Each row gives one of 8 point defects in crystals that contain indium. The columns hold the density of states near the Fermi level and defect formation energy, as calculated with LDA in SIESTA.

```
crystal	crystal structure	defect	DOS within 0.4 eV of the Fermi level (states/eV per atom)	defect formation energy (eV)
Ti4AlInC2	P-6m2	In vacancy, cell of 31 atoms	0.480	2.6
InN	rock salt	H interstitial, cell of 33 atoms	0.052	0.7
In2Au2BiSb	P-4m2	In vacancy (site 1 of 2), cell of 23 atoms	0.404	1.4
AlIn2SbP2	P-3m1	Al vacancy, cell of 23 atoms	0.407	2.2
Ti2InAg	P4mm	Ag-on-In antisite, cell of 32 atoms	0.863	-0.4
LiInO	P4/mmm	In vacancy, cell of 23 atoms	0.203	1.4
InBP2	R3m	B-on-P antisite (3-fold site), cell of 28 atoms	0.149	1.8
KIn9Ni2	P6/mmm	In vacancy (next to 8 In and 2 Ni), cell of 23 atoms	0.331	0.6
```

The highest density of states near the Fermi level here is 0.863 states/eV per atom, for the Ag-on-In antisite in Ti2InAg. The lowest is 0.052 states/eV per atom, for the H interstitial in InN. These data show no clear trend of defect formation energy with density of states near the Fermi level. The energies given are for neutral defects. Atoms are taken from or returned to the pure elements.